## Table of crystals that contain nitrogen with formation energy, volume per atom and density

What follows is a table of 6 crystals that contain nitrogen. The formation energy, volume per atom and density in it were calculated at the PET-MAD-S 1.6 level with UPET. Unlike the other columns, the mean atomic mass is simply worked out from the formula.

| crystal | structure | formation energy (eV/atom) | volume per atom (Å³) | density (g/cm³) | mean atomic mass (u) |
|---|---|---|---|---|---|
| GaBSbN | Pmm2 | -0.040 | 17.612 | 5.1 | 54 |
| Ga2PN | Cm | -0.405 | 15.389 | 5.0 | 46 |
| HfGe2N4 | P2_1/m | -0.662 | 13.629 | 6.6 | 54 |
| Zr4HfN5 | R-3m | -1.968 | 12.066 | 8.4 | 61 |
| Sc2GaN3 | C2/m | -1.509 | 10.767 | 5.2 | 34 |
| TiWN2 | P-6m2 | -1.039 | 9.905 | 10.9 | 65 |

Formation energy and volume per atom broadly move in the same direction in this set: a higher formation energy tends to come with a larger volume per atom. Compare TiWN2 with Zr4HfN5. Although TiWN2 has the higher formation energy, -1.039 eV/atom against -1.968 eV/atom, its volume per atom of 9.905 Å³ is smaller than that of Zr4HfN5, 12.066 Å³. Of all the entries, TiWN2 has the smallest volume per atom (9.905 Å³), while GaBSbN has the largest (17.612 Å³). Among the 3 crystals that contain gallium, the mean volume per atom is 14.589 Å³. The remaining crystals give 11.867 Å³.